The table lists the surface energy and band gap of 12 films that contain scandium. I calculated all values with r2SCAN in VASP.

\begin{tabular}{lrrrr}
\hline
crystal & crystal structure & film & surface energy (J/m²) & band gap (eV) \\
\hline
MgSc2GeO6(010) & P2\_1/c & 10.6 Å & 1.62 & 3.6 \\
ScInO3(11-20) & R3c & 8.1 Å & 1.55 & 2.5 \\
YScN2(100) & P4/nmm & 8.4 Å & 2.57 & 0.2 \\
ScCu2IN2(11-20) & P-6m2 & 9.7 Å & 0.42 & 0.0 \\
YSc2AlInN5(010) & Imm2 & 9.2 Å & 1.01 & 1.3 \\
ScTe(11-20) & NiAs type & 10.1 Å & 0.76 & 0.0 \\
ScAlN2(110) & P4/mmm & 10.7 Å & 1.10 & 1.7 \\
ScAg(110) & CsCl type & 7.2 Å & 1.26 & 0.0 \\
Sc2AlIn2N5(100) & C2/m & 4.6 Å & 2.61 & 0.0 \\
ScTaO4(010) & P2/c & 5.7 Å & 1.02 & 4.6 \\
YSc4N5(100) & I4/m & 7.2 Å & 1.72 & 1.1 \\
ScInN2(11-20) & P3m1 & 8.9 Å & 1.63 & 1.5 \\
\hline
\end{tabular}

Knowing the band gap of a crystal in this set says little about its surface energy. Averaged over the 3 crystals that contain oxygen, the band gap is 3.6 eV. For the rest it is 0.6 eV.